Table of minimum direct gaps for crystals that contain oxygen

In the table, 11 crystals that contain oxygen are given with their minimum direct gaps, which were obtained from SCAN calculations in VASP 6.6.1. The crystal structures had been relaxed with r2SCAN before these calculations. The mean atomic mass is derived from the formula of each crystal rather than calculated.

\begin{tabular}{lrr}
\hline
crystal & minimum direct gap (eV) & mean atomic mass (u) \\
\hline
LuNbO4 (P2/c) & 4.02 & 55.3 \\
SiPb6O8 (F-43m) & 2.61 & 93.3 \\
TiO2 (Pbcn) & 2.98 & 26.6 \\
BaO (rock salt) & 2.36 & 76.7 \\
NaLiO2 (P6\_3/mmc) & 2.85 & 15.5 \\
Mg2In2O5 (P6\_3/mmc) & 2.16 & 39.8 \\
Al2CO (P-6m2) & 2.41 & 20.5 \\
AgReO4 (I4\_1/a) & 2.32 & 59.7 \\
BaSrTi2O6 (Amm2) & 2.78 & 41.7 \\
TaNbO5 (P2\_1/m) & 3.26 & 50.6 \\
HfSn2Pb3O9 (Cmmm) & 3.04 & 78.8 \\
\hline
\end{tabular}

The largest minimum direct gap in the table is found for LuNbO4 (4.02 eV), the smallest for Mg2In2O5 (2.16 eV). No clear relation between minimum direct gap and mean atomic mass is seen in this table.